The following table collects minimum direct gap and volume per atom for 13 crystals that contain tellurium. These are calculated values, obtained with LDA using SIESTA. The column with the mean atomic mass is not calculated. Its values follow from the formula of each crystal.

| crystal | structure | minimum direct gap (eV) | mean atomic mass (u) | volume per atom (Å³) |
|---|---|---|---|---|
| Mg5Te3Se2 | I-4m2 | 2.1 | 66.2 | 30.09 |
| MgTe | P6_3mc | 2.5 | 76.0 | 32.85 |
| NaAlTe2 | I-42d | 2.2 | 76.3 | 31.50 |
| AlTe | R-3m | 1.4 | 77.3 | 30.10 |
| Mo4Te2Se3S3 | Pm | 1.1 | 81.0 | 19.74 |
| AlGaCu2Te4 | I-4 | 0.8 | 91.8 | 26.70 |
| ZnCdTe2 | Pmc2_1 | 1.0 | 108.2 | 30.41 |
| Cd4Sn2Te3Se3 | P3m1 | 0.4 | 108.9 | 32.49 |
| W2Mo2Te6SeS | Pm | 0.8 | 119.7 | 23.08 |
| Cd4HgTe5 | Imm2 | 0.4 | 128.8 | 32.64 |
| HgZnTe2 | P-4m2 | 0.2 | 130.3 | 30.69 |
| W2Te3Se | P3m1 | 0.9 | 138.2 | 22.85 |
| SnPbTe2 | R-3m | 0.3 | 145.3 | 31.88 |

Among the crystals in the table, MgTe has the largest minimum direct gap (2.5 eV), and HgZnTe2 has the smallest minimum direct gap (0.2 eV). Crystals with a higher mean atomic mass tend to have a smaller minimum direct gap. An exception is W2Te3Se. Its mean atomic mass (138.2 u) is higher than that of Cd4Sn2Te3Se3 (108.9 u), while its minimum direct gap (0.9 eV) is larger than that of Cd4Sn2Te3Se3 (0.4 eV). MgTe and AlTe have nearly the same mean atomic mass (76.0 u and 77.3 u), but clearly different minimum direct gaps: 2.5 eV and 1.4 eV.